Minimum direct gaps across crystals that contain strontium

What follows are the calculated minimum direct gaps of 14 crystals that contain strontium. The method was AM05, and the program was VASP. The crystal structures were relaxed beforehand with PBE. The mean atomic mass needs no simulation. Each formula determines it.

| crystal | minimum direct gap (eV) | mean atomic mass (u) |
|---|---|---|
| SrZrO3 (Imma) | 3.63 | 45.4 |
| Sr3ZrSn2O9 (P-3m1) | 3.03 | 49.0 |
| Sr2HfTiO6 (Fm-3m) | 2.39 | 49.8 |
| SrZrO3 (I4/mcm) | 3.67 | 45.4 |
| Ba4SrZr5O15 (Cmmm) | 3.26 | 53.3 |
| Sr2HfO4 (Pbam) | 3.45 | 59.7 |
| SrHfO3 (Imma) | 4.03 | 62.8 |
| BaSr2MgGe2O8 (P-3m1) | 3.71 | 43.6 |
| SrMg2FeH8 (P-3m1) | 1.68 | 16.7 |
| SrSnO3 (Imma) | 1.67 | 50.9 |
| SrSnO3 (I4/mcm) | 1.55 | 50.9 |
| SrCaGe (Pnma) | 0.43 | 66.8 |
| Sr2ZrTiO6 (I4/m) | 2.57 | 41.0 |
| SrHfO3 (I4/mcm) | 4.06 | 62.8 |

Knowing the minimum direct gap of a crystal here says little about its mean atomic mass. The minimum direct gap spans a range from 0.43 eV for SrCaGe to 4.06 eV for SrHfO3 (I4/mcm). A similar minimum direct gap does not guarantee a similar mean atomic mass. SrMg2FeH8 and SrSnO3 (Imma) show this, with minimum direct gap values of 1.68 eV and 1.67 eV but mean atomic mass values of 16.7 u and 50.9 u.